We collect here the lattice parameter c, band gap and density of 9 crystals of space group P6_3/mmc that contain chlorine. PBE calculations in GPAW provide every value.

```json
[
  {"crystal": "CsZrCl3", "c (Å)": 5.602, "band gap (eV)": 0.000, "density (g/cm³)": 3.6},
  {"crystal": "CsCuCl3", "c (Å)": 6.047, "band gap (eV)": 0.000, "density (g/cm³)": 3.6},
  {"crystal": "CsTiCl3", "c (Å)": 5.657, "band gap (eV)": 0.000, "density (g/cm³)": 3.4},
  {"crystal": "RbNiCl3", "c (Å)": 5.969, "band gap (eV)": 1.167, "density (g/cm³)": 3.2},
  {"crystal": "PbClF", "c (Å)": 8.390, "band gap (eV)": 3.479, "density (g/cm³)": 6.6},
  {"crystal": "CaHCl", "c (Å)": 8.155, "band gap (eV)": 3.718, "density (g/cm³)": 2.4},
  {"crystal": "RbCl", "c (Å)": 6.633, "band gap (eV)": 4.523, "density (g/cm³)": 2.2},
  {"crystal": "NaCl", "c (Å)": 5.650, "band gap (eV)": 4.764, "density (g/cm³)": 1.7},
  {"crystal": "CsMgCl3", "c (Å)": 6.261, "band gap (eV)": 5.125, "density (g/cm³)": 2.9}
]
```

The density ranges from 1.7 g/cm³ for NaCl to 6.6 g/cm³ for PbClF. The table shows a tendency for the density to decrease as the band gap increases. Compare PbClF with CsTiCl3: the band gap of PbClF, 3.479 eV, exceeds that of CsTiCl3, 0.000 eV, yet the density of PbClF, 6.6 g/cm³, is higher than the 3.4 g/cm³ of CsTiCl3. The comparison of CsMgCl3 with RbCl gives a further counterexample. Here CsMgCl3 has the larger band gap (5.125 eV against 4.523 eV), and its density nonetheless is higher (2.9 g/cm³ against 2.2 g/cm³).